For each of 7 point defects in crystals that contain tin, the change in volume per atom and distance to the site's neighbours were calculated with PBEsol using CP2K and are given in the table below.

```
crystal,crystal structure,defect,change in volume (%),mean distance to neighbours (Å)
GeSn4C3,P-43m,25% Ga,-6.794,2.16
Ge5Sn,I-4m2,"In-doped, cell of 30 atoms",-0.273,2.61
SiGe2Sn,P3m1,"As-doped, cell of 36 atoms",0.201,2.63
Au5Sn,R32,"Ga-doped, cell of 24 atoms",0.213,2.94
Ca3SnO,Pm-3m,25% Bi,0.459,3.44
SnSe,rock salt,12.5% Bi,0.866,3.03
Si3GeSn4,Pmm2,16.7% As,1.690,2.65
```

Ca3SnO with 25% Bi has the largest distance to the site's neighbours in the table, 3.44 Å, and GeSn4C3 with 25% Ga the smallest, 2.16 Å. Crystals with a larger distance to the site's neighbours mostly have a larger change in volume per atom as well.

The tendency does not hold for Ca3SnO with 25% Bi and Si3GeSn4 with 16.7% As. Although Ca3SnO with 25% Bi has the larger distance to the site's neighbours, 3.44 Å against 2.65 Å, its change in volume per atom of 0.459 % is smaller than the 1.690 % of Si3GeSn4 with 16.7% As. Averaged over the 4 crystals that contain germanium, the distance to the site's neighbours is 2.51 Å. Over the remaining crystals it is 3.14 Å.